The mean nearest-neighbour distance and formation energy given here for 16 crystals of space group P-62m are computed values. They come from MACE-MPA-0 calculations carried out with MACE.

```
crystal     mean nearest-neighbour distance (Å)  formation energy (eV/atom)
InBi5                                     3.491                       0.087
YMgAg                                     2.958                      -0.298
Sc6CoTe2                                  2.839                      -0.675
Zr6NiTe2                                  2.819                      -0.567
Ti5Al                                     2.817                      -0.157
LuAgSi                                    2.744                      -0.574
TaGaP                                     2.604                      -0.314
ZrReSi                                    2.600                      -0.758
MnAgP                                     2.598                       0.106
MnAuP                                     2.516                       0.057
NbCrSi                                    2.479                      -0.515
Pd2Si                                     2.473                      -0.688
Ru6Si2Ge                                  2.401                      -0.156
MnCuP                                     2.337                      -0.182
TaFeB                                     2.274                      -0.613
K3Nb3B2O12                                1.866                      -2.627
```

- Of all crystals listed, InBi5 has the largest mean nearest-neighbour distance (3.491 Å). K3Nb3B2O12 has the smallest mean nearest-neighbour distance (1.866 Å).
- Mean nearest-neighbour distance and formation energy show no clear relation in this table.
- Consider MnCuP 2.337 Å, MnAgP 2.598 Å, MnAuP 2.516 Å. Here one element is replaced by the next one down its group, but the mean nearest-neighbour distance does not follow a single trend.